# Calculated density, transverse speed of sound and estimated Vickers hardness for crystals of space group Imm2

Using UPET 0.3.1 with PET-OMat-S, we obtained the density, transverse speed of sound and estimated Vickers hardness of 14 crystals of space group Imm2, listed in the table below. The mean atomic mass listed here is derived from the formula rather than calculated.

\begin{tabular}{lrrrr}
\hline
crystal & mean atomic mass (u) & density (g/cm³) & transverse speed of sound (km/s) & estimated Vickers hardness (GPa) \\
\hline
SiC3 & 16.0 & 3.262 & 8.17 & 32.88 \\
Si3C & 24.1 & 2.639 & 5.39 & 11.71 \\
Al3P2N & 26.2 & 2.590 & 4.68 & 8.57 \\
Al2GaIn2N5 & 42.3 & 5.476 & 3.96 & 12.98 \\
Si5Sn & 43.2 & 3.181 & 3.92 & 7.36 \\
AlGa4AsP4 & 50.5 & 3.916 & 3.46 & 7.07 \\
Al4GaAs5 & 55.2 & 3.886 & 3.20 & 6.01 \\
InB2Sb2As & 75.8 & 5.878 & 2.84 & 7.16 \\
AlGa2Sb2P & 73.5 & 4.566 & 2.68 & 4.93 \\
Ge2Sn5C3 & 77.5 & 6.153 & 2.64 & 6.46 \\
Ga3Sb2P & 80.6 & 5.022 & 2.57 & 5.00 \\
Ga2BSb2As & 78.1 & 5.462 & 2.52 & 5.25 \\
Ge7Sn3 & 86.5 & 5.225 & 2.50 & 4.93 \\
AlIn2SbAs2 & 88.0 & 4.925 & 2.30 & 3.96 \\
\hline
\end{tabular}

Crystals with a higher estimated Vickers hardness mostly have a higher transverse speed of sound as well. Compare Ga2BSb2As and AlGa2Sb2P: the estimated Vickers hardness is 5.25 GPa for Ga2BSb2As and 4.93 GPa for AlGa2Sb2P, while the transverse speed of sound is 2.52 km/s and 2.68 km/s. Against the tendency, the transverse speed of sound of Ga2BSb2As is lower.

Calculations of this kind do not show whether all of these crystals can be made. Some exist only on paper.